This table gives 10 crystals that contain oxygen and their volume per atom, minimum direct gap and density. All values come from r2SCAN calculations run in VASP.

| crystal | structure | volume per atom (Å³) | minimum direct gap (eV) | density (g/cm³) |
|---|---|---|---|---|
| ScCuSn2O6 | Amm2 | 13.069 | 0.504 | 5.6 |
| TaNbAg2O6 | C2 | 15.906 | 1.951 | 6.1 |
| CaZnO2 | R3m | 14.674 | 2.046 | 3.9 |
| CsLiTa2O6 | P4/mmm | 13.057 | 2.503 | 7.6 |
| Zr3SnPb2O9 | P4/mmm | 14.373 | 2.542 | 7.3 |
| KYSn2O6 | Amm2 | 13.250 | 3.049 | 5.8 |
| YVO4 | I4_1/amd | 13.363 | 3.300 | 4.2 |
| BaSnPbO4 | Cmc2_1 | 16.159 | 3.575 | 7.7 |
| LiTaO3 | P6_322 | 9.801 | 3.801 | 8.0 |
| Lu2TaNbO8 | C2 | 11.907 | 4.274 | 8.7 |

The minimum direct gap and the density tend to rise together. A larger minimum direct gap usually goes with a higher density. Compare YVO4 and TaNbAg2O6. The minimum direct gap is 3.300 eV for YVO4 and 1.951 eV for TaNbAg2O6. The density is 4.2 g/cm³ for YVO4 and 6.1 g/cm³ for TaNbAg2O6. So YVO4 has the larger minimum direct gap but the lower density. Lu2TaNbO8 has the largest minimum direct gap in the table (4.274 eV). The smallest belongs to ScCuSn2O6 (0.504 eV).